## Crystals that contain nitrogen: calculated formation energy and effective electron mass

The table lists the formation energy and effective electron mass of 13 crystals that contain nitrogen, which we calculate with PBEsol in VASP. The mean atomic mass does not come from the calculations: it follows from the formula.

| crystal | formation energy (eV/atom) | electron mass (mₑ) | mean atomic mass (u) |
|---|---|---|---|
| YSc4GaN6 (Cm) | -1.6666 | 0.221 | 35.2 |
| Sc5AlGaN7 (Cm) | -1.6593 | 0.303 | 30.0 |
| Y2Sc3InN6 (Cm) | -1.5921 | 0.344 | 42.6 |
| YSc6Ga3N10 (Pm) | -1.4111 | 0.405 | 35.4 |
| GaInP2N4O2 (P1) | -0.7863 | 0.523 | 33.5 |
| ZrZnN2 (Ima2) | -0.5788 | 0.889 | 46.2 |
| Y2In5N7 (R-3m) | -0.4464 | 0.122 | 60.7 |
| GaInB2N4 (P2/m) | -0.3869 | 0.555 | 32.8 |
| Na2SbPN4 (I-4) | -0.3353 | 0.396 | 31.8 |
| Ga7As2P3N2 (Cm) | -0.2762 | 0.073 | 54.2 |
| MgZn3C4N8 (C2) | -0.2384 | 0.801 | 23.8 |
| KNa2N9 (C2/m) | -0.2037 | 1.221 | 17.6 |
| GaN (R-3m) | -0.0934 | 0.201 | 41.9 |

The formation energy does not follow the mean atomic mass in any clear way in this set. The formation energy ranges from -1.6666 eV/atom for YSc4GaN6 to -0.0934 eV/atom for GaN. With almost equal mean atomic mass, 42.6 u for Y2Sc3InN6 and 41.9 u for GaN, the two crystals still differ clearly in formation energy (-1.5921 eV/atom and -0.0934 eV/atom). The 4 crystals that contain scandium have a mean formation energy of -1.5823 eV/atom, the others one of -0.3717 eV/atom.